### Change in volume per atom and density of states near the Fermi level of point defects in crystals that contain nickel

Here we compare 9 point defects in crystals that contain nickel by their change in volume per atom and density of states near the Fermi level. All values come from calculations with PBEsol in Quantum ESPRESSO.

| crystal | crystal structure | defect | change in volume (%) | DOS within 0.4 eV of the Fermi level (states/eV per atom) |
|---|---|---|---|---|
| Al5Ni3 | P4/mmm | 16.7% Au | 4.628 | 0.384 |
| NiAs2 | Pnnm | 12.5% Al | 2.837 | 0.365 |
| CoNiSi4 | R-3m | Ru-doped, cell of 24 atoms | 2.503 | 0.229 |
| NiS | NiAs type | 16.7% Cu | 1.854 | 0.673 |
| LiZn2Ni | Heusler | 25% W | 1.667 | 0.434 |
| NiO | rock salt | 12.5% Al | 0.781 | 1.024 |
| AlNi | CsCl type | Ge-doped, cell of 32 atoms | 0.044 | 0.417 |
| CoNi2Si6 | P-3m1 | 25% Fe | −0.345 | 0.270 |
| NiSi2 | fluorite | 12.5% Co | −1.117 | 0.244 |

We find no clear pattern between the density of states near the Fermi level and the change in volume per atom in these crystals.